Below are volume per atom and c-axis Drude plasma energy of 18 crystals that contain nickel, calculated with PBEsol using VASP 6.6.1.

```
crystal,structure,volume per atom (Å³),c-axis Drude plasma energy (eV)
Al3Ni,I4/mmm,13.9,7.077
In4NiPd,P4/mmm,20.3,6.897
Al2NiCu,P3m1,13.1,6.773
Ni3CuSn2,P6/mmm,15.7,6.509
NiRu2,P6_3/mmc,12.5,6.287
Al3NiPtRh,P3m1,13.2,6.258
NiPt2Re,P4/mmm,13.8,6.205
AlNiAg,I4mm,13.6,5.942
Co2NiPt,P4mm,11.7,5.650
CoNiPt2,R3m,13.1,5.106
MnNiPt,P3m1,13.1,4.939
Fe2CoNi,P-6m2,10.6,4.481
LuNi2B2C,I4/mmm,10.3,4.465
FeNiMo,P3m1,12.5,4.049
NiRuSi2,P4/mmm,11.7,3.790
Ni2Pt2SiGe,P4mm,13.0,3.179
CoNi3SiGe,P3m1,10.9,3.057
Ni2Ru2SiGe,P4mm,12.4,3.015
```

A larger volume per atom usually goes with a higher c-axis Drude plasma energy. Ni2Ru2SiGe and LuNi2B2C go against this: Ni2Ru2SiGe has the larger volume per atom (12.4 Å³ vs 10.3 Å³), yet its c-axis Drude plasma energy is lower (3.015 eV vs 4.465 eV). Ni2Pt2SiGe and Co2NiPt also break the trend: Ni2Pt2SiGe has the larger volume per atom (13.0 Å³ against 11.7 Å³), yet its c-axis Drude plasma energy is lower (3.179 eV against 5.650 eV).